Gold-doped crystals that contain silicon, change in volume per atom and distance to the site's neighbours from calculation

For 17 gold-doped crystals that contain silicon, change in volume per atom and distance to the site's neighbours were computed at the r2SCAN level using the unnamed code and are summarized in the table.

| crystal | crystal structure | defect | change in volume (%) | mean distance to neighbours (Å) |
|---|---|---|---|---|
| Si3N4 | P6_3/m | Au-doped, cell of 42 atoms | 1.9 | 2.046 |
| SiC | zinc blende | Au-doped, cell of 54 atoms | 1.5 | 2.121 |
| ZnSiO3 | R-3 | Au-doped, cell of 40 atoms | 2.7 | 2.146 |
| MgCdSiSnO6 | R3 | Au-doped, cell of 40 atoms | 3.5 | 2.317 |
| Si | diamond | Au-doped, cell of 54 atoms | 0.2 | 2.411 |
| ZnCdSi2P4 | I-4 | Au-doped, cell of 40 atoms | -0.8 | 2.427 |
| ThOs2Si2 | I4/mmm | Au-doped, cell of 25 atoms | 0.6 | 2.537 |
| CdSiAs2 | I-42d | Au-doped, cell of 40 atoms | -0.6 | 2.554 |
| ZnCu2SiSe4 | I-4 | Au-doped, cell of 32 atoms | 0.8 | 2.554 |
| NiSi | Pmmn | Au-doped, cell of 32 atoms | 3.4 | 2.586 |
| Ti2Pt2SiGe | P-4m2 | Au-doped, cell of 48 atoms | 0.4 | 2.604 |
| Pt2Si3 | P6_3/mmc | Au-doped, cell of 40 atoms | 0.7 | 2.611 |
| CuAgHgSiSe4 | I-4 | Au-doped, cell of 32 atoms | -0.9 | 2.622 |
| Co2PdPtSi4 | Pm | Au-doped, cell of 32 atoms | 2.2 | 2.629 |
| Co3IrSi4 | R3 | Au-doped, cell of 32 atoms | 1.1 | 2.633 |
| WSi2 | P6_222 | Au-doped, cell of 27 atoms | 2.1 | 2.671 |
| PtSi | Pnma | Au-doped, cell of 32 atoms | 0.8 | 2.720 |

Among the listed crystals, change in volume per atom is largest for Au-doped MgCdSiSnO6 (3.5 %) and smallest for Au-doped CuAgHgSiSe4 (-0.9 %). The data give no consistent trend linking change in volume per atom to distance to the site's neighbours. Despite similar distance to the site's neighbours (2.622 Å for Au-doped CuAgHgSiSe4, 2.629 Å for Au-doped Co2PdPtSi4), the change in volume per atom differs markedly: -0.9 % against 2.2 %.